Here we have 16 crystals that contain indium, and the table gives their mean nearest-neighbour distance, minimum optical phonon frequency and density as we calculate them with SevenNet-l3i5 in SevenNet 0.13.0. We work out the mean atomic mass from the formula, so it isn't a result of the calculations.

| crystal | mean nearest-neighbour distance (Å) | mean atomic mass (u) | min. optical phonon at Γ (cm⁻¹) | density (g/cm³) |
|---|---|---|---|---|
| InTlTe2 (I4/mcm) | 3.06 | 143.6 | 11.07 | 6.86 |
| GaInSe2 (P4/mmm) | 2.87 | 85.6 | 54.39 | 5.91 |
| InAlSb2 (Pmn2_1) | 2.74 | 96.3 | 30.42 | 4.83 |
| GaInSe2 (I222) | 2.70 | 85.6 | -60.07 | 5.33 |
| InAuAs2 (P4/mmm) | 2.67 | 115.4 | -81.71 | 8.97 |
| GaInAsP (R3m) | 2.46 | 72.6 | 67.37 | 4.80 |
| Al3Ga2In2P7 (I-4m2) | 2.42 | 47.6 | 53.71 | 3.54 |
| Y2ScInN4 (R-3m) | 2.37 | 49.2 | 93.35 | 6.05 |
| Rb6AlInO6 (Cm) | 2.29 | 53.6 | 27.50 | 4.07 |
| GaInCd2O5 (P6_3/mmc) | 2.10 | 54.4 | 20.54 | 6.39 |
| GaInO3 (R32) | 2.06 | 46.5 | 124.27 | 6.63 |
| ScZnInO4 (R3m) | 2.05 | 41.3 | 78.64 | 5.24 |
| AlIn2SbN4 (I-4) | 2.04 | 54.3 | 114.37 | 6.01 |
| In3WMo2O12 (C2/m) | 2.01 | 50.7 | 76.03 | 6.63 |
| InGaZnO4 (R3m) | 2.01 | 44.8 | 84.81 | 6.12 |
| AlGa3In2N6 (P3m1) | 1.98 | 45.8 | 53.57 | 5.87 |

- If we scan the minimum optical phonon frequency column, GaInO3 comes out on top and InAuAs2 ends up at the bottom.
- When the mean atomic mass goes up, the minimum optical phonon frequency mostly goes down.
- Take AlIn2SbN4 and AlGa3In2N6. The mean atomic mass of AlIn2SbN4 is higher, 54.3 u against 45.8 u, but its minimum optical phonon frequency, 114.37 cm⁻¹, is higher than that of AlGa3In2N6, 53.57 cm⁻¹.
- The mean atomic mass doesn't separate GaInCd2O5 from AlIn2SbN4 (54.4 u against 54.3 u), but the minimum optical phonon frequency does: 20.54 cm⁻¹ against 114.37 cm⁻¹.
- Among these crystals, 3 contain nitrogen. Their minimum optical phonon frequency averages 87.10 cm⁻¹, compared with 37.46 cm⁻¹ for the others.

The table lists the phonon frequencies, and a minus sign marks an imaginary one. Any imaginary frequency tells us this form of the structure is unstable. Whether all of these crystals can be made is something these calculations do not show. A few exist only on paper.